**Crystals that contain oxygen: calculated volume per atom and minimum direct gap**

For 16 crystals that contain oxygen, we calculated the volume per atom and minimum direct gap with AM05, using SIESTA 5.4.2. The results are collected in the table below. Unlike the other columns, the mean atomic mass is fixed by the formula and was not calculated.

| crystal | structure | mean atomic mass (u) | volume per atom (Å³) | minimum direct gap (eV) |
|---|---|---|---|---|
| NaBiO2 | C2/c | 65.99 | 15.263 | 0.82 |
| Sr2HfPbO6 | I4/m | 65.69 | 14.233 | 2.04 |
| La2O3 | P-3m1 | 65.16 | 16.180 | 3.98 |
| NbSn2BiO6 | Amm2 | 63.53 | 17.021 | 2.21 |
| Sr3LaTa3O12 | R3m | 59.82 | 12.989 | 3.20 |
| RbReO4 | I4_1/a | 55.95 | 19.901 | 4.24 |
| TaNbO5 | Pmc2_1 | 50.55 | 17.163 | 2.58 |
| Sr3ZnO4 | Cmmm | 49.03 | 15.414 | 1.99 |
| SiSb2O5 | Cmc2_1 | 43.95 | 13.481 | 2.39 |
| CaTi2PbO6 | P4mm | 43.90 | 12.034 | 2.73 |
| GaCuO2 | P6_3/mmc | 41.32 | 11.064 | 1.56 |
| SiGeSn2O8 | P-4m2 | 38.84 | 24.236 | 1.83 |
| ScGaCu2O4 | P-3m1 | 38.22 | 11.872 | 1.49 |
| ZrGeO4 | Cmmm | 37.98 | 11.319 | 1.12 |
| Mg2SnO4 | spinel | 33.05 | 11.597 | 1.84 |
| HfSi3O8 | C2/m | 32.56 | 8.946 | 3.29 |

- For these crystals, knowing the minimum direct gap says little about the volume per atom.
- The minimum direct gap ranges from 0.82 eV for NaBiO2 to 4.24 eV for RbReO4.
- A similar minimum direct gap does not imply a similar volume per atom, as SiGeSn2O8 and Mg2SnO4 show: 1.83 eV and 1.84 eV in minimum direct gap, but 24.236 Å³ and 11.597 Å³ in volume per atom.